Results for crystals of three elements: volume per atom, net spin moment per atom and band gap on the k-point mesh

Calculations with PBE+U, carried out in VASP 6.6.1, provide the volume per atom, net spin moment per atom and band gap on the k-point mesh of the 13 crystals of three elements listed below. Gaps under 0.1 eV are given as zero.

| crystal | volume per atom (Å³) | net moment per atom (μB) | gap on the k-point mesh (eV) |
|---|---|---|---|
| Gd4CoPb8 (Pmm2) | 28.07 | 2.227 | 0.00 |
| EuCdPd (Pnma) | 24.79 | 2.381 | 0.00 |
| GdPd9P5 (P6_3/mmc) | 16.98 | 0.486 | 0.00 |
| GdAl10Ru2 (Cmcm) | 16.47 | 0.000 | 0.00 |
| Gd3Al2Ni6 (Im-3m) | 16.41 | 2.028 | 0.00 |
| Mn2Pb4O7 (Cmce) | 16.27 | 0.615 | 0.52 |
| MnHg2F6 (P4_2/mnm) | 16.23 | 0.556 | 0.33 |
| EuPd6Si6 (Ibam) | 15.98 | 0.543 | 0.00 |
| V3Sn2O9 (Cc) | 14.75 | 0.071 | 1.27 |
| Gd3SbO7 (Cmcm) | 14.11 | 0.000 | 2.70 |
| Eu3Ti2O7 (I4/mmm) | 13.19 | 1.750 | 0.24 |
| Cr2TeO6 (P4_2/mnm) | 10.94 | 0.000 | 2.02 |
| Li6Mn5O12 (C2) | 9.23 | 0.739 | 0.53 |

The volume per atom tends to decrease as the band gap on the k-point mesh increases. Crystals whose band gap on the k-point mesh is larger mostly show a smaller volume per atom. One exception is Gd3SbO7, compared with Li6Mn5O12. Although the band gap on the k-point mesh of Gd3SbO7 is larger (2.70 eV against 0.53 eV), its volume per atom (14.11 Å³) is larger than that of Li6Mn5O12 (9.23 Å³). For the 6 crystals in the table that contain oxygen, the mean band gap on the k-point mesh amounts to 1.21 eV. The remaining crystals average 0.05 eV.